# Minimum direct gaps calculated for crystals of two elements

The following table contains minimum direct gaps for 7 crystals of two elements. The values were calculated with Quantum ESPRESSO at the vdW-DF-cx level. The geometries used here had been relaxed with PBE+D3(BJ). The column of mean atomic masses is taken from the formulas and does not stem from the calculations.

| crystal | structure | mean atomic mass (u) | minimum direct gap (eV) |
|---|---|---|---|
| MoS2 | P6_3/mmc | 53.36 | 1.714 |
| SnS2 | CdI2 type | 60.94 | 1.603 |
| Sb2Se3 | Pnma | 96.09 | 0.796 |
| WSe2 | P6_3/mmc | 113.93 | 1.561 |
| InTe | R3m | 121.21 | 0.164 |
| BiSe2 | C2/m | 122.31 | 0.659 |
| Bi2Te3 | R-3m | 160.15 | 0.225 |

Crystals with a higher mean atomic mass tend to have a smaller minimum direct gap. This tendency is not followed by WSe2 and Sb2Se3. Although WSe2 has the higher mean atomic mass (113.93 u against 96.09 u), its minimum direct gap is larger (1.561 eV against 0.796 eV).